### Calculated ionisation energy and electron affinity of films with (010) faces

Calculated values of the ionisation energy and electron affinity follow for 6 films with (010) faces. The method is PBE, and the program is GPAW. The crystal structures had been relaxed with LDA beforehand.

| crystal | crystal structure | film | ionisation energy (eV) | electron affinity (eV) |
|---|---|---|---|---|
| Mg2CdHg2Te3S2(010) | Cm | 8.7 Å | 5.57 | 3.9 |
| Ge2Sb2Se5(010) | Cm | 8.4 Å | 4.38 | 4.3 |
| ZnCd2Te2Se(010) | Imm2 | 8.7 Å | 5.12 | 3.8 |
| Ta2O5(010) | Cmmm | 12.9 Å | 5.55 | 4.6 |
| ZrHfO4(010) | Pc | 15.0 Å | 7.12 | 3.6 |
| Si2N2O(010) | Cmc2_1 | 5.5 Å | 6.07 | 3.1 |

In most cases, a crystal whose electron affinity is larger has a lower ionisation energy. Mg2CdHg2Te3S2(010) and ZnCd2Te2Se(010) run against this tendency. Mg2CdHg2Te3S2(010) has the larger electron affinity, 3.9 eV against 3.8 eV, but its ionisation energy, 5.57 eV, is higher than the 5.12 eV of ZnCd2Te2Se(010). For the 3 crystals that contain oxygen, the ionisation energy averages 6.25 eV, compared with 5.02 eV for all others. The highest ionisation energy belongs to ZrHfO4(010) (7.12 eV), the lowest ionisation energy to Ge2Sb2Se5(010) (4.38 eV).